# Calculated density and volume per atom for crystals that contain zirconium

The density and volume per atom shown here for 6 crystals that contain zirconium were obtained by calculation, with PET-OMat-S+D3(BJ) as the method and UPET as the program. The mean atomic mass comes straight from the formula and is not an outcome of the calculations.

| crystal | mean atomic mass (u) | density (g/cm³) | volume per atom (Å³) |
|---|---|---|---|
| ZrO2 (C2/m) | 41 | 4.58 | 14.9 |
| ZrSnSe2S2 (P-3m1) | 72 | 5.11 | 23.4 |
| ZrPtS4 (P3m1) | 69 | 5.70 | 20.1 |
| ZrAl2PbO6 (P4/mmm) | 45 | 7.28 | 10.2 |
| ZrHfO4 (P-4m2) | 56 | 8.27 | 11.2 |
| ZrPtGe (half-Heusler) | 120 | 10.27 | 19.3 |

Of all the crystals listed, ZrSnSe2S2 has the largest volume per atom (23.4 Å³) and ZrAl2PbO6 the smallest (10.2 Å³). On the whole, crystals with a larger volume per atom also have a higher mean atomic mass, though the pattern is not without exceptions. The tendency does not always hold. For ZrO2 the volume per atom is 14.9 Å³, for ZrAl2PbO6 it is 10.2 Å³. The mean atomic mass of ZrO2 is 41 u, which is lower than the 45 u of ZrAl2PbO6. If we separate out the 3 crystals that contain oxygen, their mean volume per atom is 12.1 Å³, against 20.9 Å³ for the rest.